Using PBEsol in VASP 6.6.1, we calculate the work function, surface energy and mean nearest-neighbour distance for each of 10 films with (001) faces. The table shows the values.

```
crystal,crystal structure,film,work function (eV),surface energy (J/m²),mean nearest-neighbour distance (Å)
AgO(001),I4_1/a,9.2 Å,5.0,0.78,2.0892
NiSi(001),Pnma,5.6 Å,4.4,2.16,2.2318
TiIrSi2(001),P2_1/m,12.0 Å,5.0,2.11,2.4065
TaNi2(001),I4/mmm,7.8 Å,5.1,2.77,2.5337
MgAlPt2(001),P2_1,14.9 Å,4.1,1.31,2.5580
Al5Co(001),P2/m,13.0 Å,4.2,1.11,2.5734
Ta3Si5Ge(001),C2,6.6 Å,4.3,2.61,2.6082
Al(001),fcc,6.0 Å,4.5,1.09,2.8384
Cd(001),I4/mmm,4.3 Å,3.9,0.83,3.0204
Li(001),fcc,4.3 Å,3.4,0.52,3.0358
```

The mean nearest-neighbour distance tends to fall as the work function rises: where the work function is larger, the mean nearest-neighbour distance is mostly smaller. Al(001) and MgAlPt2(001) go against this tendency: Al(001) has the larger work function (4.5 eV against 4.1 eV), yet its mean nearest-neighbour distance is larger, 2.8384 Å against 2.5580 Å. Of all entries, Li(001) shows the largest mean nearest-neighbour distance (3.0358 Å) and AgO(001) the smallest mean nearest-neighbour distance (2.0892 Å).